The following table gives the effective electron mass, minimum direct gap and effective hole mass of 8 crystals that contain sulfur, as calculated in VASP 6.6.1 with mBJ. The crystal structures had been relaxed with r2SCAN before these calculations were run. The calculations do not establish that every crystal here can be made, and a few exist only on paper.

```
crystal	electron mass (mₑ)	minimum direct gap (eV)	hole mass (mₑ)
AlInS3 (R-3)	0.2	2.72	0.84
Zn4Te2SeS (Pmm2)	0.2	2.17	0.37
Cd6SeS5 (P3m1)	0.2	2.16	0.63
Mg3Zn2CdS6 (Pm)	0.3	3.68	0.85
GaInS2 (I222)	0.4	0.60	0.60
Zn2Pb3Se2S3 (Cm)	0.6	1.99	0.98
AgHgSbS3 (Cc)	0.8	1.83	0.90
MgZrS3 (Cm)	0.8	0.87	1.47
```

The minimum direct gap and the effective electron mass mostly move in opposite directions. A crystal with a larger minimum direct gap usually has a smaller effective electron mass. Comparing Mg3Zn2CdS6 with Zn4Te2SeS shows an exception. The minimum direct gap of Mg3Zn2CdS6 is larger (3.68 eV against 2.17 eV), while its effective electron mass is larger (0.3 mₑ against 0.2 mₑ). Splitting the table by whether the crystals contain zinc gives 3 crystals with a mean minimum direct gap of 2.61 eV, and a mean of 1.64 eV for the rest. Of the crystals in the table, Mg3Zn2CdS6 has the largest minimum direct gap, at 3.68 eV, and GaInS2 has the smallest, at 0.60 eV.